## Calculated change in volume per atom and distance to the site's neighbours for manganese-doped crystals that contain oxygen

I calculated the change in volume per atom and distance to the site's neighbours of 11 manganese-doped crystals that contain oxygen with MACE-MPA-0. The program used was MACE. The results are collected in the table.

| crystal | crystal structure | defect | change in volume (%) | mean distance to neighbours (Å) |
|---|---|---|---|---|
| CuBiTeO | P4/nmm | Mn-doped, cell of 32 atoms | 1.84 | 2.82 |
| NaLiTaNbO6 | R3 | Mn-doped, cell of 40 atoms | 1.39 | 2.27 |
| MgZn3O4 | Cm | Mn-doped, cell of 32 atoms | 0.99 | 2.07 |
| FeBO3 | R-3c | Mn-doped, cell of 40 atoms | 0.76 | 2.14 |
| Cu2O | Pn-3m | Mn-doped, cell of 48 atoms | 0.27 | 1.94 |
| Sc2SnPbO6 | R3 | Mn-doped, cell of 30 atoms | 0.12 | 2.25 |
| Ba4LaRu3O12 | C2/m | Mn-doped, cell of 40 atoms | -0.25 | 1.97 |
| ScAlO3 | R3 | Mn-doped, cell of 40 atoms | -0.50 | 1.99 |
| ScSbO4 | Cmmm | Mn-doped, cell of 24 atoms | -1.03 | 2.05 |
| ScVO4 | I4_1/a | Mn-doped, cell of 24 atoms | -2.12 | 1.86 |
| TlW6O18 | P6mm | Mn-doped, cell of 25 atoms | -2.58 | 1.93 |

Among these crystals, the change in volume per atom is largest for Mn-doped CuBiTeO, with 1.84 %. It is smallest for Mn-doped TlW6O18, with -2.58 %. Crystals with a larger change in volume per atom tend to have a larger distance to the site's neighbours as well. This is a general trend and not a strict rule. One exception can be seen when Mn-doped Cu2O is compared with Mn-doped ScSbO4. Mn-doped Cu2O has the larger change in volume per atom, 0.27 % against -1.03 %. But its distance to the site's neighbours is smaller, 1.94 Å against 2.05 Å. Likewise, Mn-doped MgZn3O4 and Mn-doped Sc2SnPbO6 go against the tendency. The change in volume per atom is larger for Mn-doped MgZn3O4 (0.99 %) than for Mn-doped Sc2SnPbO6 (0.12 %). The distance to the site's neighbours of Mn-doped MgZn3O4 (2.07 Å) is nevertheless smaller than that of Mn-doped Sc2SnPbO6 (2.25 Å). Of the crystals in the table, 4 contain scandium. Their mean change in volume per atom is -0.88 %. The mean change in volume per atom of all others is 0.35 %.